## Change in volume per atom and substitution energy in arsenic-doped crystals from calculations

For 11 arsenic-doped crystals, the change in volume per atom and substitution energy were calculated with SevenNet-l3i5. The calculations were done in SevenNet 0.13.0. The table shows the results.

| crystal | crystal structure | defect | change in volume (%) | substitution energy (eV) |
|---|---|---|---|---|
| SrCaO2 | R-3m | As-doped, cell of 28 atoms | 6.09 | 6.257 |
| Mg4TeSe3 | R3m | As-doped, −3% biaxial strain in the (0001) plane, cell of 32 atoms | 0.09 | 1.835 |
| InAuTe2 | R3m | As-doped, cell of 28 atoms | -2.00 | 0.618 |
| ZnCd2HgTe4 | P3m1 | As-doped, cell of 32 atoms | -1.03 | 0.565 |
| Si | diamond | As-doped, cell of 32 atoms | 0.42 | 0.539 |
| NiSi2 | fluorite | As-doped, cell of 24 atoms | 0.86 | 0.484 |
| SiGe3 | R3m | As-doped, cell of 28 atoms | 0.23 | 0.241 |
| Nb5Si3 | P6_3/mcm | As-doped, cell of 32 atoms | 0.66 | 0.147 |
| Si3Sn | P-4m2 | As-doped, cell of 32 atoms | -1.69 | 0.057 |
| InP | wurtzite | As-doped, cell of 36 atoms | 0.69 | -0.109 |
| InSb | zinc blende | As-doped, cell of 32 atoms | -1.31 | -0.228 |

There is no obvious pattern linking the change in volume per atom to the substitution energy in these data. Among these crystals, the change in volume per atom is largest for As-doped SrCaO2, with 6.09 %. It is smallest for As-doped InAuTe2, with -2.00 %.